Calculated volume per atom and density of crystals that contain tantalum

The following table contains calculated volume per atom and density for 11 crystals that contain tantalum. The calculations were done with PBE+D3(BJ) in VASP. I derived the mean atomic mass from the chemical formula, not from the calculations.

```
crystal     structure  volume per atom (Å³)  density (g/cm³)  mean atomic mass (u)
TaBiC2           P3m1                  17.2             10.0                   103
TaWTeSe3         Imm2                  21.7              9.3                   122
Ta4Se7S          P3m1                  20.8              8.7                   109
HfTaPtSe6          Cm                  22.3              8.5                   114
Ta2O5          P2_1/m                  12.5              8.4                    63
TaAsCl         P6_3mc                  19.6              8.2                    97
TaBiTe4        Pmn2_1                  30.7              8.1                   150
ZrHfTaVTe8       P2/m                  26.5              7.9                   127
HfTaW2S8        P-6m2                  18.6              7.3                    82
TaS2           P6_3mc                  18.6              7.3                    82
Ta2VMoS8         Pmm2                  17.9              5.9                    64
```

Looking at the volumes per atom and mean atomic masses together, a larger volume per atom is mostly accompanied by a higher mean atomic mass. The tendency does not hold for HfTaW2S8 and TaBiC2. The volume per atom of HfTaW2S8 is larger (18.6 Å³, against 17.2 Å³ for TaBiC2). Its mean atomic mass is lower (82 u, against 103 u). Of the crystals in the table, 3 contain tellurium. Their mean volume per atom is 26.3 Å³, while that of the others is 18.4 Å³.